The following table gives the calculated ionisation energy, minimum direct gap and electron affinity of 9 films with (100) faces that contain sulfur. The calculations were carried out with LDA in VASP 6.6.1. The structures used here had previously been relaxed with PBEsol.

\begin{tabular}{lrrrrr}
\hline
crystal & crystal structure & film & ionisation energy (eV) & minimum direct gap (eV) & electron affinity (eV) \\
\hline
Zn3SeS2(100) & Imm2 & 7.7 Å & 6.12 & 2.182 & 3.94 \\
LiGaS2(100) & Pna2\_1 & 9.8 Å & 6.25 & 2.371 & 3.88 \\
LaAgSO(100) & P4/nmm & 8.1 Å & 4.30 & 1.167 & 3.13 \\
GePbSeS(100) & Pmn2\_1 & 8.0 Å & 4.85 & 0.815 & 4.04 \\
CuAgS(100) & Cmcm & 7.8 Å & 5.81 & 1.579 & 4.36 \\
Pb2SeS(100) & Pmn2\_1 & 6.4 Å & 4.72 & 0.990 & 4.24 \\
AlPS4(100) & I-4 & 5.5 Å & 6.28 & 2.744 & 3.56 \\
ZnCd2SeS2(100) & I-4m2 & 4.1 Å & 5.83 & 1.856 & 3.98 \\
Pb5TeSe2S2(100) & I4mm & 8.6 Å & 4.72 & 0.852 & 4.03 \\
\hline
\end{tabular}

A tendency is seen for the minimum direct gap to increase with the ionisation energy: crystals with a higher ionisation energy mostly show a larger minimum direct gap. Comparison of GePbSeS(100) with LaAgSO(100) shows a departure from this pattern. The ionisation energy of GePbSeS(100) is higher (4.85 eV compared with 4.30 eV), whereas its minimum direct gap is smaller (0.815 eV compared with 1.167 eV). Of the crystals listed, 3 contain lead. Their mean minimum direct gap is 0.886 eV, against 1.983 eV for the others. The minimum direct gap ranges from 0.815 eV for GePbSeS(100) to 2.744 eV for AlPS4(100).